**Crystals that contain rhodium: net spin moment per atom, density of states near the Fermi level, Fermi velocity and degree of spin polarisation near the Fermi level**

The table below lists the net spin moment per atom, density of states near the Fermi level, Fermi velocity and degree of spin polarisation near the Fermi level of 7 crystals that contain rhodium, all calculated with PBEsol in SIESTA. These calculations start from structures that had already been relaxed with PBE.

```
crystal            net moment per atom (μB)  DOS within 0.2 eV of the Fermi level (states/eV per atom)  mean Fermi velocity (×10⁵ m/s)  degree of spin polarisation (%)
CoRh (WC type)                        1.221                                                        1.1                           3.466                               16
Co2Rh (CdI2 type)                     1.324                                                        1.3                           3.094                               40
Co2RhW (P4/mmm)                       0.152                                                        0.7                           2.782                               11
Co2RhRu (Cm)                          0.766                                                        1.3                           2.717                                1
FePdRh2 (P4mm)                        0.781                                                        1.5                           2.653                                6
CoRh (C2/m)                           1.026                                                        1.6                           2.576                                5
FeNi2Rh (P3m1)                        1.138                                                        1.6                           2.073                               38
```

The degree of spin polarisation near the Fermi level is highest for Co2Rh, at 40 %, and lowest for Co2RhRu, at 1 %. As a rough rule in this table, the net spin moment per atom is larger for crystals whose degree of spin polarisation near the Fermi level is higher, although not every pair follows it. One pair that goes against the trend is Co2RhW and CoRh (C2/m). The degree of spin polarisation near the Fermi level is 11 % for Co2RhW and 5 % for CoRh (C2/m), while the net spin moment per atom is 0.152 μB and 1.026 μB, so the net spin moment per atom of Co2RhW is smaller despite its higher degree of spin polarisation near the Fermi level.